Films that contain ruthenium: density of states near the Fermi level, surface energy and net spin moment per atom

The table lists the density of states near the Fermi level, surface energy and net spin moment per atom of 8 films that contain ruthenium, calculated with PBE in VASP 6.6.1.

| crystal | crystal structure | film | DOS within 0.2 eV of the Fermi level (states/eV per atom) | surface energy (J/m²) | net moment per atom (μB) |
|---|---|---|---|---|---|
| MnRuP2(010) | Pmc2_1 | 12.2 Å | 0.611 | 2.302 | 0.178 |
| Ba2RuO4(001) | I4/mmm | 20.4 Å | 0.508 | 0.363 | 0.222 |
| CoRu2Sn(110) | Heusler | 8.8 Å | 1.602 | 1.607 | 0.777 |
| CoRu(10-10) | P-3m1 | 9.2 Å | 1.209 | 2.394 | 0.816 |
| FeRu2Si(110) | Heusler | 6.3 Å | 0.986 | 2.172 | 0.862 |
| FeRu(110) | CsCl type | 4.2 Å | 1.471 | 2.247 | 1.361 |
| Co5NiRu(010) | Cm | 3.8 Å | 1.601 | 2.420 | 1.544 |
| Fe2Ru(100) | Fmmm | 4.3 Å | 1.733 | 2.601 | 1.809 |

The highest density of states near the Fermi level in the table belongs to Fe2Ru(100) (1.733 states/eV per atom), the lowest to Ba2RuO4(001) (0.508 states/eV per atom). The tendency is clear but not strict: a larger net spin moment per atom usually means a higher density of states near the Fermi level. An exception: FeRu2Si(110), with net spin moment per atom 0.862 μB, has a density of states near the Fermi level of 0.986 states/eV per atom, while CoRu2Sn(110), with net spin moment per atom 0.777 μB, has 1.602 states/eV per atom. So FeRu2Si(110) has the larger net spin moment per atom, but its density of states near the Fermi level is lower.